Here 11 elemental crystals are listed with volume per atom and density. These values were calculated in VASP 6.6.1 with BLYP+D3(BJ).

```
crystal	structure	volume per atom (Å³)	density (g/cm³)
Rb	P6_3/mmc	84.01	1.7
Mg	hcp	20.55	2.0
C	Fmmm	8.66	2.3
O	diamond	10.98	2.4
P	R-3m	16.26	3.2
Ge	diamond	23.53	5.1
As	R-3m	21.59	5.8
Ge	Fmmm	19.44	6.2
Te	R-3m	32.07	6.6
Sb	hcp	26.87	7.5
Au	bcc	17.80	18.4
```

The density is highest for Au (18.4 g/cm³). It is lowest for Rb (1.7 g/cm³). Across this table, knowing the density of a crystal says little about its volume per atom. Density is the mean atomic mass divided by the volume per atom. With the mass in u and the volume in Å³, the quotient is multiplied by 1.6605 to give g/cm³.